# Films with (11-20) faces that contain nitrogen: calculated work function, surface energy and density of states near the Fermi level

In the following table you will find 11 films with (11-20) faces that contain nitrogen together with their work function, surface energy and density of states near the Fermi level. All of these numbers were calculated with r2SCAN in GPAW.

| crystal | crystal structure | film | work function (eV) | surface energy (J/m²) | DOS within 0.2 eV of the Fermi level (states/eV per atom) |
|---|---|---|---|---|---|
| TaNbCN(11-20) | P3m1 | 9.0 Å | 4.22 | 3.07 | 0.522 |
| TaNbN2(11-20) | P-6m2 | 8.8 Å | 4.39 | 3.31 | 0.511 |
| ZrHfN2(11-20) | P-6m2 | 9.4 Å | 3.88 | 2.61 | 0.412 |
| TaN(11-20) | WC type | 8.8 Å | 4.58 | 3.45 | 0.485 |
| WN(11-20) | WC type | 10.0 Å | 4.47 | 1.83 | 0.415 |
| NbAlN2(11-20) | R-3m | 5.8 Å | 3.59 | 2.86 | 0.328 |
| TaWN2(11-20) | P-6m2 | 8.7 Å | 4.63 | 2.23 | 0.315 |
| Ca2N(11-20) | R-3m | 5.3 Å | 2.37 | 0.99 | 0.574 |
| MgReN2(11-20) | P6_3/mmc | 5.8 Å | 4.39 | 1.60 | 0.497 |
| Zr2CN(11-20) | R-3m | 9.8 Å | 2.97 | 3.19 | 0.392 |
| ZrTiN2(11-20) | P-6m2 | 9.1 Å | 3.64 | 2.53 | 0.403 |

I find the highest density of states near the Fermi level for Ca2N(11-20), 0.574 states/eV per atom, and the lowest for TaWN2(11-20), 0.315 states/eV per atom. As far as this table goes, the work function does not follow the density of states near the Fermi level in any recognisable way.